For 10 crystals of space group Cmm2 that contain oxygen I computed the effective electron mass, minimum optical phonon frequency and electronic permittivity with PBEsol in VASP 6.6.1. The table gives the results.

| crystal | electron mass (mₑ) | min. optical phonon at Γ (cm⁻¹) | electronic relative permittivity |
|---|---|---|---|
| Si2GeSnO8 | 0.3 | 164.6 | 3.992 |
| SiGeSn2O8 | 0.2 | 131.7 | 4.329 |
| HfSiSn2O8 | 0.3 | 97.2 | 4.427 |
| Hf2SiGeO8 | 0.6 | 77.1 | 4.541 |
| HfGe2SnO8 | 0.3 | 91.1 | 4.617 |
| Hf2GeSnO8 | 0.4 | 88.5 | 4.661 |
| Zr2GeSnO8 | 0.6 | 71.3 | 4.904 |
| TiSiSn2O8 | 1.4 | 130.4 | 5.008 |
| Nb2MoO8 | 1.2 | -275.8 | 6.239 |
| Ta2MoO8 | 0.6 | -300.7 | 6.287 |

Broadly, the effective electron mass rises with the electronic permittivity across the table, though not in every case. Hf2GeSnO8 and Hf2SiGeO8 go against this. Hf2GeSnO8 has the higher electronic permittivity of the two (4.661 against 4.541), but its effective electron mass of 0.4 mₑ is smaller than the 0.6 mₑ of Hf2SiGeO8.

Negative entries in the phonon table mark imaginary frequencies. They show that the structure is not stable in this form.